**Calculated quasiparticle mass enhancement, maximum instantaneous d-shell moment and Sommerfeld coefficient of crystals that contain titanium**

Below are 8 crystals that contain titanium. The quasiparticle mass enhancement, maximum instantaneous d-shell moment and Sommerfeld coefficient shown for them are PBEsol+DMFT results from w2dynamics 1.1.5 on the bands of Quantum ESPRESSO 7.5. The geometries were fixed in advance. They had been relaxed with PBEsol. The calculations assume a paramagnet at 600 K. The mean atomic mass needs no calculation of this kind. You can read it off the formula.

```
crystal  structure  mass enhancement  mean atomic mass (u)  max. instantaneous moment of a d shell (μB)  Sommerfeld coefficient γ (mJ/(K²·mol of atoms))
Ti3FeS6        R-3             1.322                  39.2                                         1.63                                              1.6
TiPt        P2_1/m             1.192                 121.5                                         1.61                                              2.3
HfTiAg3       P4mm             1.357                 110.0                                         1.76                                              2.4
TiGe         P2_13             1.171                  60.2                                         1.64                                              2.8
TiCo     CsCl type             1.596                  53.4                                         1.62                                              4.8
Ti3Sn        Pm-3n             1.338                  65.6                                         1.69                                              5.1
TiVO4      P-42_1m             2.580                  27.1                                         1.56                                              7.5
TiVO4         Cmmm             3.107                  27.1                                         1.54                                              9.8
```

TiVO4 (Cmmm) has the largest Sommerfeld coefficient here, 9.8 mJ/(K²·mol of atoms). Ti3FeS6 has the smallest, 1.6 mJ/(K²·mol of atoms). Now compare the Sommerfeld coefficient with the quasiparticle mass enhancement. Crystals whose Sommerfeld coefficient is larger mostly have a larger quasiparticle mass enhancement too. This is a tendency, not a strict rule. Not every pair follows this. For TiGe, the Sommerfeld coefficient is 2.8 mJ/(K²·mol of atoms), above the 1.6 mJ/(K²·mol of atoms) of Ti3FeS6. But the quasiparticle mass enhancement of TiGe is 1.171, which is smaller than the 1.322 of Ti3FeS6.